## Calculated maximum zone-centre phonon frequency without LO shift, elastic constant C33 and volume per atom of crystals of space group P3m1

Calculations with Quantum ESPRESSO 7.5 at the PBE+D3(BJ) level yielded the maximum zone-centre phonon frequency without LO shift, elastic constant C33 and volume per atom reported below for 10 crystals of space group P3m1.

| crystal | max. phonon at Γ, no LO shift (cm⁻¹) | C33 (GPa) | volume per atom (Å³) |
|---|---|---|---|
| Be3CS | 746.7 | 66.16 | 10.092 |
| AlGaSeS | 473.8 | 38.73 | 22.981 |
| Al4SeS3 | 490.8 | 38.70 | 22.175 |
| In4SeS3 | 280.0 | 37.38 | 27.011 |
| GeSeS | 350.4 | 32.95 | 20.784 |
| SnSeS | 304.1 | 32.11 | 24.028 |
| Bi2Te2ICl | 176.2 | 28.05 | 34.771 |
| Mg2IBr3 | 321.9 | 22.18 | 28.187 |
| Sn2I3Br | 154.1 | 19.35 | 38.525 |
| Pb2I3Br | 130.0 | 18.47 | 40.186 |

The volume per atom tends to decrease as the maximum zone-centre phonon frequency without LO shift increases, so that crystals whose maximum zone-centre phonon frequency without LO shift is higher mostly show a smaller volume per atom. Not all pairs follow the trend. For AlGaSeS, the maximum zone-centre phonon frequency without LO shift is higher than for GeSeS (473.8 cm⁻¹ against 350.4 cm⁻¹), while the volume per atom of AlGaSeS (22.981 Å³) is larger than that of GeSeS (20.784 Å³).